Using GPAW 26.7.0, the distance to the site's neighbours and change in volume per atom of the 16 tin-doped crystals collected in this table were computed with r2SCAN.

```
crystal     crystal structure                      defect  mean distance to neighbours (Å)  change in volume (%)
CoSi                    P2_13  Sn-doped, cell of 32 atoms                             2.62                 2.824
ZrTiPt2Si2             Pmn2_1  Sn-doped, cell of 24 atoms                             2.76                 2.803
Co                        fcc  Sn-doped, cell of 27 atoms                             2.59                 2.772
GaCuS2                  I-42d  Sn-doped, cell of 32 atoms                             2.57                 2.494
Al3Ga2As5                 R3m  Sn-doped, cell of 30 atoms                             2.65                 2.413
AlGa4As5                  I-4  Sn-doped, cell of 40 atoms                             2.62                 2.221
Cs2GeF6                 Fm-3m  Sn-doped, cell of 36 atoms                             1.97                 1.581
TaNbP4                     Cm  Sn-doped, cell of 36 atoms                             2.92                 1.570
ScAl3C3              P6_3/mmc  Sn-doped, cell of 42 atoms                             2.17                 1.471
Mo3Ge                   Pm-3n  Sn-doped, cell of 32 atoms                             2.83                 1.294
Ga2CuAsSe2              I-4m2  Sn-doped, cell of 54 atoms                             2.52                 1.096
Al3As2P                 I-4m2  Sn-doped, cell of 30 atoms                             2.60                 1.076
CsAl3                   I-4m2  Sn-doped, cell of 24 atoms                             2.77                 0.900
TaCu3Se3S                 R3m  Sn-doped, cell of 32 atoms                             2.52                 0.213
Ga3SbAs2                 P3m1  Sn-doped, cell of 36 atoms                             2.58                -0.282
Sb3AsSe3                  R3m  Sn-doped, cell of 28 atoms                             2.63                -1.109
```

No clear relation between the distance to the site's neighbours and the change in volume per atom is apparent in this table. Despite nearly equal distance to the site's neighbours (2.62 Å for Sn-doped CoSi, 2.63 Å for Sn-doped Sb3AsSe3), these two crystals differ clearly in change in volume per atom (2.824 % and -1.109 %).